# Computed mean nearest-neighbour distance, band gap, density and effective electron mass for crystals that contain cadmium

We calculated the mean nearest-neighbour distance, band gap, density and effective electron mass of 7 crystals that contain cadmium with PBE+D3(BJ) in the unnamed plane-wave code. The table collects the results.

```
crystal      structure  mean nearest-neighbour distance (Å)  band gap (eV)  density (g/cm³)  electron mass (mₑ)
Cd3Br5Cl            Cm                               2.7385          2.755            4.996                0.29
CdHgH3F           Amm2                               1.7815          1.234            6.571                0.32
ZnCdSn2O6           R3                               2.0714          1.224            6.854                0.17
Zr2Cd2P3Cl3       C2/m                               2.5763          0.801            4.488                0.78
CdSnO2            Imma                               2.2127          0.586            6.409                0.82
CdSnO2          P2_1/m                               2.1336          0.515            6.381                0.42
CdSe5           Pmn2_1                               2.4223          0.430            4.395                0.71
```

The density ranges from 4.395 g/cm³ for CdSe5 to 6.854 g/cm³ for ZnCdSn2O6. Crystals with a larger mean nearest-neighbour distance tend to have a lower density. Compared with CdSe5, Cd3Br5Cl has the larger mean nearest-neighbour distance (2.7385 Å against 2.4223 Å), yet its density is higher, at 4.996 g/cm³ against 4.395 g/cm³. The 3 crystals that contain oxygen have a mean density of 6.548 g/cm³, the others one of 5.112 g/cm³.